Results for sheets that contain titanium: work function, density of states near the Fermi level and energy above the bulk

In the table that follows, 6 sheets that contain titanium are listed together with their work function, density of states near the Fermi level and energy above the bulk. These values were not measured but calculated, with r2SCAN+D3(BJ) in GPAW.

| crystal | form | work function (eV) | DOS within 0.2 eV of the Fermi level (states/eV per atom) | energy above the bulk (J/m²) |
|---|---|---|---|---|
| TiTe2 | 3 layers | 4.981 | 0.400 | 0.45 |
| TiSeS | single layer | 5.535 | 0.230 | 0.41 |
| TiSe2 | 5 layers | 5.467 | 0.226 | 0.44 |
| TiClO | single layer | 5.112 | 0.513 | 0.29 |
| TiSnSe3S | 2 layers | 6.034 | 0.181 | 0.34 |
| TiBrO | single layer | 4.836 | 0.522 | 0.27 |

As a tendency, the work function decreased across the table as the density of states near the Fermi level increased. An exception was found in TiSeS and TiSe2. Although the density of states near the Fermi level was higher for TiSeS (0.230 states/eV per atom) than for TiSe2 (0.226 states/eV per atom), the work function of TiSeS was larger: 5.535 eV against 5.467 eV.

The 3 crystals that contain selenium had a mean density of states near the Fermi level of 0.212 states/eV per atom, the others one of 0.478 states/eV per atom. The density of states near the Fermi level ranged from 0.181 states/eV per atom for TiSnSe3S to 0.522 states/eV per atom for TiBrO.